### Calculated density and volume per atom of crystals that contain bismuth

The density and volume per atom of 15 crystals that contain bismuth have been calculated with PBE+D3, using SIESTA 5.4.2. The results are collected in the following table. It should be kept in mind that the possibility of making all of these crystals is not shown by such calculations. Some of them exist only on paper.

```
crystal            density (g/cm³)  volume per atom (Å³)
GaBiO3 (R-3c)                  9.0                 12.08
LiBiO3 (R-3)                   6.8                 12.85
BiF5 (I4/m)                    5.3                 15.74
Ag3BiO3 (R3c)                  8.1                 16.93
KBiO2 (R-3m)                   6.5                 17.86
AgBiO2 (R-3m)                  7.7                 18.83
LaBiS2O (P4/nmm)               6.2                 23.02
Bi2IBrO2 (P4mm)                7.8                 23.34
Bi2S3 (R-3m)                   6.6                 26.06
BiSb3Te3Se3 (Cm)               6.4                 31.14
BaCaMg4Bi4 (P2/m)              5.8                 31.90
BiSbTe2Se (R3m)                6.9                 31.94
BiSbTe3 (C2/m)                 6.9                 34.19
BiSbTe3 (R3m)                  6.9                 34.20
BiSbTe3 (P2/m)                 6.9                 34.55
```

The volume per atom ranges from 12.08 Å³ for GaBiO3 to 34.55 Å³ for BiSbTe3 (P2/m). No clear relation between the volume per atom and the density is seen in this table.

It is used throughout that the density is the ratio of the mean atomic mass to the volume per atom. With these quantities in u and Å³, the ratio is converted to g/cm³ by a factor of 1.6605. The volume per atom is nearly the same for LaBiS2O (23.02 Å³) and Bi2IBrO2 (23.34 Å³), but the density differs clearly: 6.2 g/cm³ against 7.8 g/cm³.